This table holds bulk modulus and minimum optical phonon frequency for 20 crystals of space group Pmc2_1. The values come from PET-OMAD-S calculations run in UPET.

\begin{tabular}{lrr}
\hline
crystal & bulk modulus (GPa) & min. optical phonon at Γ (cm⁻¹) \\
\hline
ZrVSi2 & 152 & 142 \\
ZnCuS2 & 81 & 68 \\
YNbSi2 & 126 & 125 \\
PtIrSi2 & 202 & 56 \\
ZrTaSi2 & 163 & 112 \\
GaAlSb2 & 49 & 39 \\
ScInN2 & 136 & 77 \\
Pt2SiGe & 173 & 12 \\
SrTiSi2 & 61 & 115 \\
HfNbSi2 & 157 & 112 \\
AlTlPN & 93 & 49 \\
SiGeSn2N4 & 125 & 58 \\
ZrPtSi2 & 146 & 61 \\
NbWO5 & 26 & 58 \\
PdPtGe2 & 146 & 63 \\
ZrNbSi2 & 155 & 143 \\
Zr2SiC & 174 & 105 \\
ScVSiGe & 128 & 114 \\
WSiGe & 195 & 112 \\
Nb2SiC & 164 & 41 \\
\hline
\end{tabular}

For these crystals, the minimum optical phonon frequency and the bulk modulus show no evident connection. The minimum optical phonon frequency ranges from 12 cm⁻¹ for Pt2SiGe up to 143 cm⁻¹ for ZrNbSi2.